The table below lists the electron affinity, ionisation energy and band gap of 13 films with (11-20) faces that contain carbon, calculated with PBEsol in VASP 6.6.1. These calculations start from structures that had already been relaxed with PBE.

```
crystal            crystal structure                    film  electron affinity (eV)  ionisation energy (eV)  band gap (eV)
Al2TeC(11-20)                    R3m                   5.5 Å                     4.2                    4.41          0.165
GePb2C(11-20)                    R3m                   4.1 Å                     4.0                    4.45          0.455
GeSn2C(11-20)                   P3m1                   7.9 Å                     4.2                    4.51          0.343
Ge3C(11-20)                        –  7 Å, Ge at the surface                     4.3                    4.52          0.176
Si4Ge2SnC3(11-20)                R3m                   3.5 Å                     4.1                    4.69          0.582
Si2GeSnC2(11-20)                P3m1                   3.5 Å                     4.1                    4.70          0.580
Si6SnC(11-20)                    R3m                   3.8 Å                     4.5                    4.71          0.175
Al2CS(11-20)                    R-3m                   6.4 Å                     4.3                    4.73          0.436
SnC(11-20)                  wurtzite         7.2 Å, H-capped                     2.3                    4.77          2.433
Al4C3(11-20)                    R-3m                   6.7 Å                     3.4                    4.79          1.421
Si2GeC(11-20)                    R3m                   3.4 Å                     4.3                    4.85          0.577
SnGeSiC(11-20)                   R3m                   3.8 Å                     4.1                    4.91          0.817
SiC(11-20)                     P-6m2                  10.8 Å                     4.4                    5.08          0.635
```

At 5.08 eV, the ionisation energy of SiC(11-20) is the highest in the set. At the other end, Al2TeC(11-20) has an ionisation energy of 4.41 eV. The ionisation energy and the band gap broadly move together: crystals with a higher ionisation energy mostly show a larger band gap. The tendency does not hold for Si6SnC(11-20) and GePb2C(11-20). The ionisation energy is 4.71 eV for Si6SnC(11-20) and 4.45 eV for GePb2C(11-20), while the band gap is 0.175 eV and 0.455 eV respectively, so the band gap of Si6SnC(11-20) is smaller. Averaged over the 6 crystals that contain silicon, the ionisation energy is 4.82 eV. The remaining crystals average 4.60 eV. Although the ionisation energy of SnC(11-20) (4.77 eV) is close to that of Al4C3(11-20) (4.79 eV), their band gap differs markedly: 2.433 eV against 1.421 eV.